Table of Debye temperature, formation energy and volume per atom: crystals that contain copper

Listed here are the Debye temperature, formation energy and volume per atom of 8 crystals that contain copper, as obtained from PET-OMat-S calculations run in UPET.

\begin{tabular}{lrrr}
\hline
crystal & elastic Debye temperature (K) & formation energy (eV/atom) & volume per atom (Å³) \\
\hline
TiAlCu (P3m1) & 334 & -0.09 & 14.903 \\
AlCuRh (Pmmm) & 360 & -0.31 & 16.219 \\
AlCuRh (P3m1) & 384 & -0.29 & 13.726 \\
ZnFeCuMo (P4mm) & 364 & 0.13 & 13.346 \\
GaCuSeS (P3m1) & 249 & -0.41 & 21.289 \\
Al5Cu2Ru3 (P2/m) & 501 & -0.57 & 13.418 \\
AlCo2Cu (P4/mmm) & 460 & -0.12 & 11.438 \\
HfAlCu (half-Heusler) & 339 & -0.26 & 17.878 \\
\hline
\end{tabular}

As a rule, the Debye temperature is lower where the volume per atom is larger, though the rule is not strict. One exception is AlCuRh (Pmmm). Its volume per atom is larger than that of TiAlCu (16.219 Å³ against 14.903 Å³), and still its Debye temperature, at 360 K, is higher than that of TiAlCu, at 334 K. The volume per atom hardly differs between ZnFeCuMo (13.346 Å³) and Al5Cu2Ru3 (13.418 Å³), while the Debye temperature does: 364 K for ZnFeCuMo, 501 K for Al5Cu2Ru3.